Computed gap between filled and empty levels and substitution energy for a set of point defects in crystals that contain bromine

Calculations with PBE+D3(BJ) in Quantum ESPRESSO 7.5 gave the gap between filled and empty levels and substitution energy of the 6 point defects in crystals that contain bromine shown below.

| crystal | crystal structure | defect | gap between filled and empty levels (eV) | substitution energy (eV) |
|---|---|---|---|---|
| SnPb2I4Br2 | P3m1 | S-doped, cell of 36 atoms | 0.000 | 2.240 |
| Bi2BrClO2 | Imma | Cd-doped, cell of 24 atoms | 0.000 | 2.130 |
| BiSbSe2Br2 | P2_1/m | As-doped, cell of 24 atoms | 0.000 | 1.456 |
| LiInI2Br2 | P2/m | Sn-doped, cell of 24 atoms | 0.000 | 0.622 |
| SbBr3 | C2/m | I-doped, cell of 32 atoms | 2.158 | 0.246 |
| SbSBr | Pnma | Cl-doped, cell of 24 atoms | 1.693 | -0.143 |

Crystals with a higher substitution energy tend to have a smaller gap between filled and empty levels. Compare I-doped SbBr3 and Cl-doped SbSBr. The substitution energy is higher for I-doped SbBr3 (0.246 eV) than for Cl-doped SbSBr (-0.143 eV), while the gap between filled and empty levels is larger for I-doped SbBr3 (2.158 eV) than for Cl-doped SbSBr (1.693 eV). The 3 crystals that contain antimony have a mean substitution energy of 0.520 eV, against 1.664 eV for the others.

The energies refer to neutral defects, with the pure elements as the source and sink of atoms.